Values of ionisation energy, band gap and electron affinity are given for 7 films with (11-20) faces. They were obtained from r2SCAN+D4 calculations run in the unnamed code. Before the calculations reported here, each structure was relaxed using PBE.

```
crystal	crystal structure	film	ionisation energy (eV)	band gap (eV)	electron affinity (eV)
InCuO2(11-20)	P6_3/mmc	8.4 Å	4.6	0.4	4.232
GaInAs2(11-20)	P3m1	10.5 Å	5.2	1.1	4.101
Ga5As2P3(11-20)	R3m	7.9 Å	5.5	1.5	3.995
MgHgTeSe(11-20)	R3m	6.7 Å	5.6	1.7	3.897
CdHgTeS(11-20)	P3m1	4.5 Å	5.8	2.1	3.761
Al2PN(11-20)	P3m1	5.2 Å	5.6	1.8	3.746
Mg3ZnO4(11-20)	R-3m	7.6 Å	4.8	1.8	3.030
```

The table shows a broad inverse relation between electron affinity and band gap: a larger electron affinity usually accompanies a smaller band gap. The trend does not hold for CdHgTeS(11-20) relative to Mg3ZnO4(11-20): electron affinity 3.761 eV against 3.030 eV, band gap 2.1 eV against 1.8 eV. The crystal with the larger electron affinity thus has the larger band gap. Extremes of band gap: maximum 2.1 eV (CdHgTeS(11-20)), minimum 0.4 eV (InCuO2(11-20)).